Point defects in crystals that contain silicon: outward shift of the neighbours and maximum shift of a host atom

Below are 15 point defects in crystals that contain silicon. Their outward shift of the neighbours and maximum shift of a host atom were calculated using GFN1-xTB as implemented in tblite.

```
crystal,crystal structure,defect,mean outward shift of neighbours (Å),max. shift of a host atom (Å)
Si3GeSnC3,P3m1,"Ge vacancy, −1.5% biaxial strain in the (0001) plane, cell of 31 atoms",-0.40,0.44
SiGe2Sn,P3m1,"Ge vacancy (next to 3 Ge and 1 Sn), cell of 35 atoms",-0.17,0.49
Si4SnC5,R3m,"Sn-on-Si antisite (site 3 of 4), cell of 40 atoms",0.18,0.18
Si2GeSn,P3m1,"Si-on-Sn antisite, cell of 36 atoms",-0.20,0.23
HfSi2N4,R3m,"Si-on-Hf antisite (4-fold site), cell of 28 atoms",-0.19,0.19
SiGe7,Amm2,"Si-on-Ge antisite (site 2 of 5), cell of 32 atoms",-0.03,0.03
SiSn3,P-4m2,"Si-on-Sn antisite (next to 4 Sn), cell of 32 atoms",-0.17,0.18
Si3Ge3SnC,R3m,"Si-on-C antisite, cell of 32 atoms",0.21,0.38
SiGe3,C2/m,"Si-on-Ge antisite (site 2 of 2), +0.8% biaxial strain in the (100) plane, cell of 32 atoms",-0.03,0.04
Si4Ge5Sn3,P3m1,"Sn vacancy (next to 3 Ge and 1 Si), cell of 35 atoms",-0.71,2.28
Si3Ge4Sn,P-43m,"Ge vacancy, cell of 31 atoms",-0.47,1.46
Si4GeSnN8,R3m,"N vacancy (next to 3 Si and 1 Sn), cell of 27 atoms",-0.01,0.58
SiSn9,R3m,"Sn vacancy (site 5 of 9), cell of 29 atoms",-0.84,0.90
Si2GeN4,Imma,"N vacancy (next to 2 Ge and 2 Si), cell of 27 atoms",0.02,0.18
SiGeSn,P3m1,"Si vacancy (next to 3 Si and 1 Sn), cell of 23 atoms",-0.47,2.07
```

- The Si-on-C antisite in Si3Ge3SnC has the largest outward shift of the neighbours in the table (0.21 Å), and the Sn vacancy in SiSn9 the smallest outward shift of the neighbours (−0.84 Å).
- The outward shift of the neighbours generally runs against the maximum shift of a host atom: where one is larger, the other is usually smaller.
- One exception is the N vacancy in Si4GeSnN8, whose maximum shift of a host atom of 0.58 Å is larger than the 0.19 Å of the Si-on-Hf antisite in HfSi2N4, whilst its outward shift of the neighbours, −0.01 Å, is larger than −0.19 Å.
- The tendency also fails for the Si-on-C antisite in Si3Ge3SnC and the Si-on-Ge antisite in SiGe7, where the Si-on-C antisite in Si3Ge3SnC has the larger maximum shift of a host atom, at 0.38 Å against 0.03 Å, while its outward shift of the neighbours of 0.21 Å is larger than the −0.03 Å of the Si-on-Ge antisite in SiGe7.
- Averaged over the 3 crystals that contain carbon, the outward shift of the neighbours is 0.00 Å. For the others it is −0.27 Å.